Crystals that contain zinc: calculated elastic constant C13 and volume per atom

For 8 crystals that contain zinc, the elastic constant C13 and volume per atom were calculated with PBEsol using the unnamed code and are given below. Unlike the other columns, the mean atomic mass requires no calculation beyond the formula.

```
crystal     structure  C13 (GPa)  mean atomic mass (u)  volume per atom (Å³)
Zn2HgTe3       P6_3mc      28.08                   119                  30.0
Zn2AlAuTe4      I-42m      44.10                   108                  28.7
Zn3Te2Se         P3m1      31.74                    88                  26.0
Zn2Cd2TeS3       P3m1      40.13                    72                  23.9
ZnCu2GeSe4      I-42m      58.36                    73                  21.4
ZnCu2PbS4       I-42m      63.61                    66                  20.2
ZnIn2Ni         P-3m1      58.50                    88                  18.8
Mg3Zn2O5         R-3m      91.35                    28                   9.5
```

Crystals with a larger volume per atom mostly have a lower elastic constant C13. Zn2AlAuTe4 does not follow this tendency: its volume per atom is larger than that of Zn3Te2Se (28.7 Å³ compared with 26.0 Å³), yet its elastic constant C13 is higher (44.10 GPa compared with 31.74 GPa). Among these crystals, the elastic constant C13 is highest for Mg3Zn2O5, at 91.35 GPa, and lowest for Zn2HgTe3, at 28.08 GPa. Of the crystals in the table, 4 contain tellurium. Their mean elastic constant C13 is 36.01 GPa, while the others average 67.95 GPa.